Here we look at 6 crystals of 5 elements. Their maximum atomic spin moment, formation energy and volume per atom were calculated in VASP with PBEsol, and the table below shows the results.

| crystal | structure | max. spin moment of an atom (μB) | formation energy (eV/atom) | volume per atom (Å³) |
|---|---|---|---|---|
| TiAlIn2SbAs3 | Cm | 0.76 | −0.14 | 26.558 |
| BaSrVSbO6 | F-43m | 1.78 | −2.40 | 12.813 |
| Ba2Fe2Se2OF2 | I4/mmm | 3.38 | −2.00 | 18.287 |
| TiFeRuBiO6 | R3 | 3.62 | −1.60 | 11.387 |
| K2MnCdCu2S4 | P-4m2 | 4.05 | −0.68 | 20.625 |
| BaEuCoAgAs2 | Pmm2 | 6.54 | −0.61 | 23.320 |

As for the formation energy, the two ends of the range are marked by TiAlIn2SbAs3 with −0.14 eV/atom and by BaSrVSbO6 with −2.40 eV/atom. If you plot the formation energy against the volume per atom, most points follow a rising trend, so a larger volume per atom usually means a higher formation energy.

Contrary to this tendency, BaSrVSbO6 has a larger volume per atom than TiFeRuBiO6 (12.813 Å³ against 11.387 Å³), while its formation energy is lower (−2.40 eV/atom against −1.60 eV/atom). Averaged over the 3 crystals that contain oxygen, the formation energy comes to −2.00 eV/atom, compared with −0.48 eV/atom for the rest of the table.